## Calculated density and lattice parameter a of crystals with the bcc structure

This table gives calculated density and lattice parameter a for 7 crystals with the bcc structure. The calculations used revPBE+D4 and were run in the unnamed code.

```
crystal  density (g/cm³)  a (Å)
Rb                   1.5  5.723
Ti                   4.6  3.249
V                    6.4  2.980
Fe                   8.4  2.808
Nb                   8.6  3.300
Mo                  10.4  3.132
Bi                  11.5  3.917
```

The density does not follow the lattice parameter a in any clear way.